**Computed densities of states near the Fermi level for a set of crystals that contain gallium**

Calculations with revPBE in SIESTA provide the densities of states near the Fermi level of 9 crystals that contain gallium, which are set out in the table below. The calculations start from crystal structures that had already been relaxed with PBE. The mean atomic mass listed in the table is not a result of the calculations but follows directly from the chemical formula.

```
crystal    structure  DOS within 0.2 eV of the Fermi level (states/eV per atom)  mean atomic mass (u)
GaSn3          Fm-3m                                                      0.664                106.46
GaNi2Bi       Pmn2_1                                                      0.605                 99.02
VGaSnC          P3m1                                                      0.564                 62.85
GaBBi4Sb2       P3m1                                                      0.290                145.00
Ga3Pt2         P-3m1                                                      0.232                119.87
CaGa2       P6_3/mmc                                                      0.130                 59.84
Al3GaPN3        P3m1                                                      0.055                 27.96
BaCaGa4P4      P-3m1                                                      0.041                 58.02
Al2Ga2PN3         Cm                                                      0.022                 33.30
```

Of all the crystals listed, GaSn3 shows the highest density of states near the Fermi level (0.664 states/eV per atom), while the lowest density of states near the Fermi level belongs to Al2Ga2PN3 (0.022 states/eV per atom). The mean atomic mass and the density of states near the Fermi level broadly move together in this set, so that crystals with a higher mean atomic mass mostly show a higher density of states near the Fermi level as well. GaBBi4Sb2 runs against this tendency: its mean atomic mass of 145.00 u is higher than that of GaSn3 (106.46 u), yet its density of states near the Fermi level, 0.290 states/eV per atom, is lower than the 0.664 states/eV per atom found for GaSn3. Likewise, Ga3Pt2 has a higher mean atomic mass than GaNi2Bi, with 119.87 u as opposed to 99.02 u, but its density of states near the Fermi level is lower: 0.232 states/eV per atom for Ga3Pt2 and 0.605 states/eV per atom for GaNi2Bi. The 3 crystals that contain phosphorus have a mean density of states near the Fermi level of 0.039 states/eV per atom, while the remaining ones have a mean of 0.414 states/eV per atom.